**Computed shear modulus, bulk modulus and formation energy for a set of crystals that contain arsenic**

The following table gives 8 crystals that contain arsenic together with their shear modulus, bulk modulus and formation energy, as obtained from PET-OMAD-S calculations run in UPET.

```
crystal              shear modulus (GPa)  bulk modulus (GPa)  formation energy (eV/atom)
AlIn5Sb4As2 (Pm)                   22.02               45.93                     -0.1144
Ga3InSb2As2 (Pm)                   27.19               52.89                     -0.1734
In2AsP (Ima2)                      28.16               58.97                     -0.1955
CuAgAs2S2 (Pmn2_1)                 17.37               65.08                     -0.1105
Al4GaInAs4P2 (Pmm2)                35.34               68.57                     -0.3965
In2AsP (Imma)                      31.30               68.94                     -0.0312
TaAs2 (C2/m)                       84.31              134.60                     -0.5211
Al3Ga2AsN4 (R3m)                   59.53              142.35                     -0.7153
```

- A higher shear modulus and a higher bulk modulus tend to go together in these crystals, even if not every crystal fits the pattern.
- Look at Ga3InSb2As2 and CuAgAs2S2 to see that the rule is not strict: Ga3InSb2As2 has a higher shear modulus (27.19 GPa against 17.37 GPa), but a lower bulk modulus (52.89 GPa against 65.08 GPa).
- Taking the mean shear modulus of the 5 crystals that contain indium gives 28.80 GPa, and the same mean for all the others gives 53.74 GPa.
- The shear modulus is highest for TaAs2 (84.31 GPa) and lowest for CuAgAs2S2 (17.37 GPa).